### Films that contain tin: surface energy, mean nearest-neighbour distance and electron affinity

Here 13 films that contain tin are compared by their surface energy, mean nearest-neighbour distance and electron affinity, each value calculated with PBEsol as implemented in VASP.

```
crystal            crystal structure    film  surface energy (J/m²)  mean nearest-neighbour distance (Å)  electron affinity (eV)
Hf2CoAuSn2(11-20)                R3m   4.4 Å                   1.72                               2.4986                    4.05
MgSnO3(0001)                     R-3  18.8 Å                   0.98                               2.0195                    3.31
GeSnO4(100)                  P-42_1m   4.6 Å                   0.88                               1.8103                    5.91
Mg2Sn3O8(100)                   C2/m   4.9 Å                   0.59                               1.9706                    3.19
SnS(010)                        Pnma  10.0 Å                   0.47                               2.5449                    4.22
SnPbTeSe(11-20)                  R3m   6.6 Å                   0.45                               2.7966                    4.09
Ge4SnTe4Se(11-20)                R3m   6.3 Å                   0.45                               2.6598                    4.33
Sn3Te2Se(10-10)                P-3m1  11.4 Å                   0.41                               2.9317                    4.31
ZnSnBi2(11-20)                   R3m   4.6 Å                   0.37                               2.7460                    4.12
CdSnBiSb(11-20)                  R3m   4.7 Å                   0.35                               2.7741                    4.17
SrSnS3(010)                     Pnma   3.9 Å                   0.28                               2.4872                    3.94
SnPb4Te5(11-20)                 R-3m   4.5 Å                   0.26                               2.9959                    3.71
SnPb2TeSe2(010)                 Imm2  12.4 Å                   0.17                               2.8870                    3.64
```

Surface energy and mean nearest-neighbour distance tend to move in opposite directions here, a higher surface energy mostly coming with a smaller mean nearest-neighbour distance. SnPbTeSe(11-20) runs against this trend. Its surface energy is higher than that of SrSnS3(010) (0.45 J/m² against 0.28 J/m²), yet its mean nearest-neighbour distance is larger (2.7966 Å against 2.4872 Å). Turning to Hf2CoAuSn2(11-20) and Mg2Sn3O8(100), we meet another exception. The surface energy is higher for Hf2CoAuSn2(11-20) (1.72 J/m²) than for Mg2Sn3O8(100) (0.59 J/m²), yet the mean nearest-neighbour distance of Hf2CoAuSn2(11-20) is larger, at 2.4986 Å compared with 1.9706 Å for Mg2Sn3O8(100). Of all entries, SnPb4Te5(11-20) shows the largest mean nearest-neighbour distance (2.9959 Å), while GeSnO4(100) shows the smallest (1.8103 Å).